For 8 crystals that contain sulfur, we calculated the minimum direct gap, effective hole mass and effective electron mass with optB88-vdW, using VASP 6.6.1, and the results are collected in the table below. The calculations start from structures that had already been relaxed with PBEsol.

```
crystal,minimum direct gap (eV),hole mass (mₑ),electron mass (mₑ)
Mg2Cd2SO3 (P4/mmm),1.64,0.58,0.177
MgCu2SnS4 (I-4),0.38,0.30,0.104
TaCu3S4 (P-43m),2.37,0.78,1.245
Mg3Te2S (P-3m1),1.35,0.35,0.250
VCu3S4 (P-43m),1.40,0.72,1.739
NaNbS2 (P6_3/mmc),1.43,0.66,0.561
Ge5Te2Se2S (Cm),0.37,0.09,0.137
NbCu3S4 (P-43m),2.12,0.77,1.222
```

The minimum direct gap ranges from 0.37 eV for Ge5Te2Se2S up to 2.37 eV for TaCu3S4. As a rule, though not without exceptions, a larger minimum direct gap goes along with a larger effective hole mass in this set. Compare Mg2Cd2SO3 with VCu3S4. The minimum direct gap is larger for Mg2Cd2SO3 (1.64 eV against 1.40 eV), but the effective hole mass of Mg2Cd2SO3 is smaller (0.58 mₑ against 0.72 mₑ). In the series VCu3S4 1.40 eV, NbCu3S4 2.12 eV, TaCu3S4 2.37 eV, where one element is replaced by the next one down its group, the minimum direct gap rises at each step.